### Crystals that contain gallium: shear modulus and elastic constant C12

Using MACE 0.3.16 with MACE-MPA-0, the shear modulus and elastic constant C12 were calculated for 15 crystals that contain gallium. The table shows the results.

```json
[
  {"crystal": "AlGa4InAs6 (P3m1)", "shear modulus (GPa)": 28.68, "C12 (GPa)": 48.3},
  {"crystal": "GaAuTe2 (R3m)", "shear modulus (GPa)": 10.12, "C12 (GPa)": 31.3},
  {"crystal": "GaInP2 (P4/mmm)", "shear modulus (GPa)": 42.14, "C12 (GPa)": 74.0},
  {"crystal": "GaIn2AsP2 (I-4m2)", "shear modulus (GPa)": 28.25, "C12 (GPa)": 29.4},
  {"crystal": "ScGaO3 (R3)", "shear modulus (GPa)": 72.06, "C12 (GPa)": 113.2},
  {"crystal": "Sc3AlGaN5 (R3m)", "shear modulus (GPa)": 122.81, "C12 (GPa)": 141.2},
  {"crystal": "YSc2GaN4 (I4/mmm)", "shear modulus (GPa)": 112.45, "C12 (GPa)": 88.7},
  {"crystal": "NbGaGeC (P3m1)", "shear modulus (GPa)": 16.93, "C12 (GPa)": 68.5},
  {"crystal": "Mn2GaCo4Si (R-3m)", "shear modulus (GPa)": 101.13, "C12 (GPa)": 115.7},
  {"crystal": "Cr6AlGa (Pm-3)", "shear modulus (GPa)": 113.56, "C12 (GPa)": 87.4},
  {"crystal": "LiGaSeS (P3m1)", "shear modulus (GPa)": 25.57, "C12 (GPa)": 56.4},
  {"crystal": "Zn4AlGaO7 (P6_3/mmc)", "shear modulus (GPa)": 49.43, "C12 (GPa)": 135.9},
  {"crystal": "Al2Ga3As2N3 (R3m)", "shear modulus (GPa)": 31.30, "C12 (GPa)": 56.0},
  {"crystal": "ScAlGa2O6 (P-6m2)", "shear modulus (GPa)": 56.72, "C12 (GPa)": 202.3},
  {"crystal": "Li3Ga (Fm-3m)", "shear modulus (GPa)": 14.41, "C12 (GPa)": 18.8}
]
```

At the top of the range of shear modulus is Sc3AlGaN5 with 122.81 GPa. At the bottom is GaAuTe2 with 10.12 GPa. In most cases, a crystal with a higher shear modulus also has a higher elastic constant C12. The tendency does not hold for Cr6AlGa and Zn4AlGaO7: Cr6AlGa has the higher shear modulus, 113.56 GPa against 49.43 GPa, but a lower elastic constant C12, 87.4 GPa against 135.9 GPa. Likewise, AlGa4InAs6 does not fit the pattern when set beside NbGaGeC. Its shear modulus is higher (28.68 GPa against 16.93 GPa), yet the elastic constant C12 of AlGa4InAs6 is lower than that of NbGaGeC, 48.3 GPa against 68.5 GPa. Averaged over the 4 crystals that contain scandium, the shear modulus is 91.01 GPa, compared with 41.96 GPa for the rest.

Calculations of this kind do not show whether all of these crystals can be made, and some of them exist only on paper.